The following table holds the electron affinity, ionisation energy and minimum direct gap of 7 sheets that contain tungsten. All values come from calculations with rev-vdW-DF2 in CP2K 2026.2. The crystal structures stem from an earlier relaxation with PBE+D3(BJ).

```
crystal          form  electron affinity (eV)  ionisation energy (eV)  minimum direct gap (eV)
NbReWS6  single layer                    4.52                     5.9                    1.442
W2MoS6   single layer                    4.07                     5.9                    1.864
W2Se3S       2 layers                    4.08                     5.4                    1.375
WS2          4 layers                    4.19                     5.2                    1.873
WSe2         2 layers                    3.82                     5.1                    1.635
WMoSe4       2 layers                    3.88                     5.0                    1.342
WMoTe4   single layer                    3.62                     4.8                    1.157
```

The largest value of the electron affinity belongs to NbReWS6 (4.52 eV) and the smallest to WMoTe4 (3.62 eV). Crystals with a higher ionisation energy mostly have a larger electron affinity as well. A case that does not fit is the comparison of W2MoS6 (ionisation energy 5.9 eV, electron affinity 4.07 eV) with WS2 (ionisation energy 5.2 eV, electron affinity 4.19 eV), where the higher ionisation energy is accompanied by a smaller electron affinity. The 4 crystals that contain sulfur have a mean electron affinity of 4.21 eV, and the others have one of 3.77 eV.